# Table of defect formation energy, maximum shift of a host atom and outward shift of the neighbours for point defects in crystals that contain germanium

The table lists 17 point defects in crystals that contain germanium with their defect formation energy, maximum shift of a host atom and outward shift of the neighbours. We calculate all values with SevenNet-l3i5 in SevenNet 0.13.0.

```
crystal     crystal structure                                               defect  defect formation energy (eV)  max. shift of a host atom (Å)  mean outward shift of neighbours (Å)
Ge5C                     C2/m           Ge vacancy (site 4 of 5), cell of 23 atoms                         0.743                          0.476                                 -0.34
Si2Ge3Sn                 P3m1    Si-on-Sn antisite (site 1 of 2), cell of 36 atoms                        -0.067                          0.249                                 -0.20
In2SiGeO7                  Cm            O vacancy (site 2 of 5), cell of 32 atoms                         3.398                          0.745                                 -0.18
Si2GeN4                P2_1/m            N vacancy (site 2 of 4), cell of 27 atoms                         5.023                          0.210                                 -0.10
Si3GeSn2N8                 Pm            N vacancy (site 1 of 8), cell of 27 atoms                         2.884                          0.485                                 -0.10
SiGe5N8                    Pm    Si-on-Ge antisite (site 5 of 5), cell of 28 atoms                        -2.346                          0.090                                 -0.08
SiGe                       Cm    Si-on-Ge antisite (site 1 of 5), cell of 30 atoms                         0.042                          0.052                                 -0.05
Mn3Ge              Cu3Au type                         Mn vacancy, cell of 31 atoms                         0.921                          0.070                                 -0.04
Hf2SiGeO8                 I-4    Ge-on-Hf antisite (site 2 of 2), cell of 24 atoms                         8.435                          0.081                                 -0.02
Si2GeSn                 P-4m2                  Ge-on-Si antisite, cell of 32 atoms                        -0.398                          0.080                                  0.05
Si3Ge5Sn2                  Cm    Ge-on-Si antisite (site 2 of 3), cell of 30 atoms                        -0.141                          0.065                                  0.06
GeSn3O8                  Pmm2           Sn vacancy (site 1 of 6), cell of 23 atoms                        11.389                          0.575                                  0.12
Ge7Sn                    Amm2    Sn-on-Ge antisite (site 5 of 5), cell of 32 atoms                         0.070                          0.145                                  0.14
HfGeO4                 I4_1/a                         Ge vacancy, cell of 23 atoms                        11.076                          0.154                                  0.15
HfTi2GeO8                P2/m  O vacancy (next to 1 Hf and 2 Ti), cell of 23 atoms                         5.154                          0.293                                  0.21
GeC                      Imm2           Ge vacancy (site 2 of 3), cell of 29 atoms                         0.208                          0.239                                  0.23
Si3Ge2C                  P3m1                   Si-on-C antisite, cell of 24 atoms                        -0.709                          0.327                                  0.33
```

In this table the maximum shift of a host atom and the outward shift of the neighbours show no clear relation. The Ge vacancy in Ge5C shows the smallest outward shift of the neighbours, -0.34 Å. The Si-on-C antisite in Si3Ge2C shows the largest, 0.33 Å. The defects have no charge, and their energies assume exchange of atoms with the pure elements.